**Summary of basal-plane phonon-limited resistivity at 300 K, Fermi velocity and basal-plane product of resistivity and mean free path in crystals that contain hafnium**

This table covers 19 crystals that contain hafnium. Their basal-plane phonon-limited resistivity at 300 K, Fermi velocity and basal-plane product of resistivity and mean free path were calculated in the unnamed plane-wave code at the PBEsol level.

| crystal | structure | basal-plane phonon-limited resistivity at 300 K (μΩ cm) | mean Fermi velocity (×10⁵ m/s) | basal-plane product of resistivity and mean free path (×10⁻¹⁶ Ω m²) |
|---|---|---|---|---|
| HfTiSi2 | P4/mmm | 57 | 3.267 | 37.097 |
| ZrHfSiGe | P4/mmm | 35 | 4.070 | 35.577 |
| HfNbN | P3m1 | 39 | 3.587 | 33.236 |
| ZrHfCO | P3m1 | 56 | 4.205 | 31.075 |
| Hf2CN | P-3m1 | 32 | 5.504 | 21.547 |
| Hf2InC | R3m | 9 | 6.191 | 15.541 |
| Hf2InC | R-3m | 9 | 6.198 | 14.712 |
| HfWC2 | P-3m1 | 67 | 3.940 | 13.565 |
| HfNbSi2 | P4/mmm | 63 | 3.994 | 12.538 |
| Hf2Pd | I4/mmm | 15 | 4.867 | 12.127 |
| HfNbSi2 | R-3m | 44 | 4.027 | 11.876 |
| ZrHfCN | P4/mmm | 13 | 8.521 | 11.719 |
| Hf2CN | P4/mmm | 12 | 9.043 | 11.445 |
| HfAlCoRh | P4mm | 22 | 3.616 | 10.726 |
| Hf2CN | R-3m | 10 | 9.038 | 10.104 |
| Hf2PC | R-3m | 15 | 6.970 | 10.102 |
| HfVB2 | P4/mmm | 9 | 6.171 | 9.339 |
| Hf2BC | R-3m | 8 | 5.982 | 8.767 |
| ZrHfN2 | R-3m | 12 | 8.846 | 6.995 |

- Broadly, a higher basal-plane phonon-limited resistivity at 300 K goes with a lower Fermi velocity in this set.
- Hf2CN (P4/mmm) runs against this trend: its basal-plane phonon-limited resistivity at 300 K is higher than that of Hf2BC (12 μΩ cm against 8 μΩ cm), yet its Fermi velocity, at 9.043 ×10⁵ m/s, is higher than the 5.982 ×10⁵ m/s of Hf2BC.
- In this set, the Fermi velocity is highest for Hf2CN (P4/mmm) (9.043 ×10⁵ m/s) and lowest for HfTiSi2 (3.267 ×10⁵ m/s).
- Taken as a group, the 6 crystals that contain nitrogen have a mean Fermi velocity of 7.423 ×10⁵ m/s, while the others have one of 4.884 ×10⁵ m/s.

As with all such calculations, it remains open whether all of these crystals can be made. Several exist only on paper.